This table gives calculated band gaps for 18 crystals of three elements. The calculations used evGW0@r2SCAN and were run in VASP 6.6.1. The calculations start from structures previously relaxed with r2SCAN. Unlike the other columns, the mean atomic mass is derived from the formula rather than from the calculations.

| crystal | band gap (eV) | mean atomic mass (u) |
|---|---|---|
| PNO (Cc) | 8.0 | 20.33 |
| Ti3GeO8 (P-4m2) | 6.9 | 28.69 |
| LiScO2 (I4_1/amd) | 6.9 | 20.97 |
| Li3PS4 (I-42m) | 5.1 | 22.50 |
| AsNO (Cc) | 5.1 | 34.98 |
| ZnCN2 (R-3m) | 4.1 | 26.35 |
| SrTiO3 (R3c) | 4.1 | 36.70 |
| TaBiO4 (P2/c) | 4.0 | 75.65 |
| Si2PN3 (P2_1) | 3.1 | 21.53 |
| ScGaN2 (R-3m) | 2.7 | 35.67 |
| Ag3PS4 (I-42m) | 2.2 | 60.35 |
| ZnCd2Te3 (Cmc2_1) | 2.0 | 112.17 |
| PtSnS4 (Imma) | 1.8 | 73.67 |
| GaInN2 (R-3m) | 1.3 | 53.14 |
| B2SbAs (Cm) | 1.3 | 54.58 |
| TaIrSi (half-Heusler) | 1.2 | 133.75 |
| SrZrN2 (R-3m) | 0.8 | 51.71 |
| TiInAu (half-Heusler) | 0.5 | 119.89 |

As a rule, though with some exceptions, the mean atomic mass is lower for crystals whose band gap is larger. The tendency does not hold for TaBiO4 and SrZrN2: TaBiO4 has the larger band gap of the two, 4.0 eV against 0.8 eV, but its mean atomic mass, 75.65 u, is higher than that of SrZrN2, 51.71 u. At 8.0 eV, PNO has the largest band gap in the table, and TiInAu, at 0.5 eV, has the smallest. For the 6 crystals that contain oxygen, the mean band gap comes to 5.8 eV, whereas the other crystals average 2.2 eV.